Computed ionisation energy, electron affinity and band gap for films that contain oxygen

For 10 films that contain oxygen, the ionisation energy, electron affinity and band gap have been calculated with PBE+D3, using CP2K 2026.2. The results are collected in the table below. Before the present calculations, PBEsol had been used to relax the crystal structures.

| crystal | crystal structure | film | ionisation energy (eV) | electron affinity (eV) | band gap (eV) |
|---|---|---|---|---|---|
| MgZnO2(010) | Cm | 8.2 Å | 5.759 | 3.71 | 2.054 |
| In2O3(0001) | R-3c | 4.9 Å | 5.646 | 4.37 | 1.275 |
| CdO(11-20) | wurtzite | 5.5 Å | 5.777 | 4.85 | 0.923 |
| InCu3O2(0001) | R-3m | 13.0 Å | 4.323 | 4.07 | 0.250 |
| Cd2SnO4(010) | Pbam | 5.0 Å | 5.667 | 4.73 | 0.933 |
| Al2O3(0001) | R-3c | 6.5 Å | 7.308 | 2.11 | 5.195 |
| Mg2ZnO3(11-20) | P-3m1 | 9.0 Å | 4.693 | 3.34 | 1.354 |
| Li2GeO3(100) | Cmc2_1 | 4.8 Å | 6.189 | 2.47 | 3.719 |
| Ga2O3(0001) | R-3c | 6.7 Å | 7.279 | 4.14 | 3.139 |
| Mg5Zn2O7(100) | C2/m | 9.4 Å | 4.566 | 2.54 | 2.030 |

The table shows a tendency for ionisation energy and band gap to increase together, though not without exceptions. The comparison of CdO(11-20) with Mg5Zn2O7(100) runs against this tendency. Although the ionisation energy of CdO(11-20) is higher, at 5.777 eV compared with 4.566 eV, its band gap of 0.923 eV is smaller than the 2.030 eV of Mg5Zn2O7(100). The highest ionisation energy in the table belongs to Al2O3(0001) (7.308 eV), the lowest to InCu3O2(0001) (4.323 eV).